### Ionisation energy, band gap and electron affinity computed for films with (11-20) faces

Calculations with HSEsol in the unnamed code were carried out for 10 films with (11-20) faces, and the resulting ionisation energy, band gap and electron affinity are tabulated below. Prior to these calculations, the structures had been relaxed with r2SCAN.

| crystal | crystal structure | film | ionisation energy (eV) | band gap (eV) | electron affinity (eV) |
|---|---|---|---|---|---|
| Si3Sn(11-20) | P3m1 | 6.0 Å, H-capped | 5.50 | 2.66 | 2.8 |
| Ga2BSbAs2(11-20) | P3m1 | 3.9 Å | 5.62 | 1.95 | 3.7 |
| HgZnTe2(11-20) | R3m | 8.9 Å | 5.60 | 1.78 | 3.8 |
| Y2GaInN4(11-20) | R-3m | 8.4 Å | 4.28 | 1.67 | 2.6 |
| Cs2O(11-20) | R-3m | 8.2 Å | 2.62 | 1.65 | 1.0 |
| NaCrS2(11-20) | R-3m | 7.1 Å | 5.28 | 1.46 | 3.8 |
| In5Sb2AsP2(11-20) | R3m | 8.7 Å | 5.24 | 1.41 | 3.8 |
| Ga4SbAsP2(11-20) | R3m | 10.2 Å | 5.25 | 1.16 | 4.1 |
| In4CdSb4S(11-20) | R3m | 6.8 Å | 5.13 | 0.91 | 4.2 |
| AlInBiAs(11-20) | R3m | 20.1 Å | 4.83 | 0.59 | 4.2 |

Crystals with a larger electron affinity tend to have a smaller band gap. An exception is Ga2BSbAs2(11-20): its electron affinity is larger than that of Cs2O(11-20) (3.7 eV against 1.0 eV), yet its band gap is larger (1.95 eV against 1.65 eV). Si3Sn(11-20) has the largest band gap of the table, 2.66 eV, and AlInBiAs(11-20) the smallest, 0.59 eV. For the 4 crystals that contain indium, the band gap averages 1.15 eV. The remaining crystals average 1.78 eV.